## Crystals that contain zirconium: longitudinal speed of sound, shear modulus and mean nearest-neighbour distance

For 11 crystals that contain zirconium, longitudinal speed of sound, shear modulus and mean nearest-neighbour distance as calculated with PET-OMAD-S using UPET 0.3.1.

```
crystal                longitudinal speed of sound (km/s)  shear modulus (GPa)  mean nearest-neighbour distance (Å)
ZrSiGe4Sn2 (Cm)                                      3.96                 20.0                                2.503
ZrVPd2Si4 (Pmmm)                                     5.64                 42.5                                2.611
ZrHfGa (Ima2)                                        4.28                 53.1                                2.775
ZrNiSn (half-Heusler)                                5.23                 69.5                                2.628
Zr3HfSi8 (Cm)                                        6.60                 93.1                                2.562
ZrHfTi2Si8 (Cm)                                      6.88                 94.7                                2.524
Zr3Hf3N8 (Imm2)                                      6.65                117.2                                2.105
Zr2HfCN2 (I4/mmm)                                    6.83                147.4                                2.275
Zr3Hf5C2N6 (Pm)                                      6.31                151.7                                2.249
Zr3Ta2C5 (R-3m)                                      6.91                161.8                                2.263
Lu2ZrB6 (R-3m)                                       6.64                164.7                                2.064
```

On the whole, the higher the shear modulus, the higher the longitudinal speed of sound. An exception is Zr3Hf5C2N6: its shear modulus is higher than that of ZrHfTi2Si8 (151.7 GPa against 94.7 GPa), yet its longitudinal speed of sound is lower (6.31 km/s against 6.88 km/s).